Maximum atomic spin moment, formation energy and effective electron mass of crystals that contain manganese

The table below lists maximum atomic spin moment, formation energy and effective electron mass for 6 crystals that contain manganese, calculated with PBEsol in the unnamed code.

| crystal | structure | max. spin moment of an atom (μB) | formation energy (eV/atom) | electron mass (mₑ) |
|---|---|---|---|---|
| La2MnCdO6 | R3 | 2.52 | -2.48 | 2.876 |
| NbVMn2O7 | Cm | 3.79 | -2.14 | 2.014 |
| MnCd3S4 | Pmm2 | 3.91 | -0.60 | 0.181 |
| MnCdSe2 | Cm | 4.03 | -0.41 | 0.152 |
| Mg3MnO4 | C2/m | 4.03 | -2.37 | 0.338 |
| MnCd3Te4 | Pmm2 | 4.10 | -0.27 | 0.135 |

In most cases, the crystal with the larger effective electron mass has the smaller maximum atomic spin moment. Mg3MnO4 and MnCd3S4 do not fit the tendency. The effective electron mass of Mg3MnO4 is larger (0.338 mₑ against 0.181 mₑ), while its maximum atomic spin moment is larger (4.03 μB against 3.91 μB). The maximum atomic spin moment of MnCd3Te4 is the largest in the set (4.10 μB), and that of La2MnCdO6 is the smallest (2.52 μB).